Calculations with PBE+D3(BJ), run in CP2K 2026.2, provide the band gaps of the 9 crystals that contain aluminium below. A separate method, PBE, supplies the relaxed crystal structures used here. The mean atomic mass listed here derives from the formula and needs no calculation.

| crystal | structure | mean atomic mass (u) | band gap (eV) |
|---|---|---|---|
| AlF3 | Cmcm | 21.0 | 7.6 |
| Al3PN2 | Cmc2_1 | 23.3 | 2.6 |
| Al2B3P5 | R3m | 24.1 | 0.4 |
| AlGaCu2O4 | C2/m | 36.0 | 1.2 |
| Al4Sn | R-3m | 45.3 | 0.0 |
| Al3Ga2As2P3 | R3m | 46.3 | 1.2 |
| SrAl3Ga | F222 | 47.7 | 0.0 |
| AlInAsP | R3m | 61.9 | 0.6 |
| CaAl2SiPb | P3m1 | 65.9 | 0.0 |

A higher mean atomic mass generally goes along with a smaller band gap in this table, although the trend is not strict. AlInAsP runs against this trend. Its mean atomic mass is higher than that of Al4Sn (61.9 u against 45.3 u), yet its band gap is larger (0.6 eV against 0.0 eV).